Calculations with r2SCAN in GPAW gave the formation energy and band gap of the 11 crystals that contain tellurium listed here.

```json
[
  {"crystal": "Ag2HgSiTe4", "structure": "I-42m", "formation energy (eV/atom)": -0.15, "band gap (eV)": 0.2},
  {"crystal": "ZnBeTeS", "structure": "R3m", "formation energy (eV/atom)": -0.61, "band gap (eV)": 1.4},
  {"crystal": "Sn3TeSe2", "structure": "P2/m", "formation energy (eV/atom)": -0.33, "band gap (eV)": 0.0},
  {"crystal": "Hg3PbTe4", "structure": "Pm-3m", "formation energy (eV/atom)": -0.15, "band gap (eV)": 0.0},
  {"crystal": "SnPbTeSe", "structure": "P4/mmm", "formation energy (eV/atom)": -0.41, "band gap (eV)": 0.0},
  {"crystal": "Zn3HgTe2Se2", "structure": "Pm", "formation energy (eV/atom)": -0.57, "band gap (eV)": 0.7},
  {"crystal": "Mg2Zn2Cd4Te5Se3", "structure": "Pm", "formation energy (eV/atom)": -0.75, "band gap (eV)": 1.2},
  {"crystal": "Zn4Te3S", "structure": "Cm", "formation energy (eV/atom)": -0.63, "band gap (eV)": 1.1},
  {"crystal": "Hf6FeTeS", "structure": "P-6", "formation energy (eV/atom)": -0.53, "band gap (eV)": 0.0},
  {"crystal": "Tl2TeI6", "structure": "Fm-3m", "formation energy (eV/atom)": -0.56, "band gap (eV)": 1.4},
  {"crystal": "Zn6TeSe3S2", "structure": "P2", "formation energy (eV/atom)": -0.65, "band gap (eV)": 1.0}
]
```

The 5 crystals that contain zinc had a mean band gap of 1.1 eV, the others a mean of 0.3 eV. Crystals with a larger band gap tended to have a lower formation energy. Not every crystal followed this tendency. Tl2TeI6, with a band gap of 1.4 eV, had a larger band gap than Zn6TeSe3S2 (1.0 eV), yet its formation energy of -0.56 eV/atom was higher than the -0.65 eV/atom of Zn6TeSe3S2.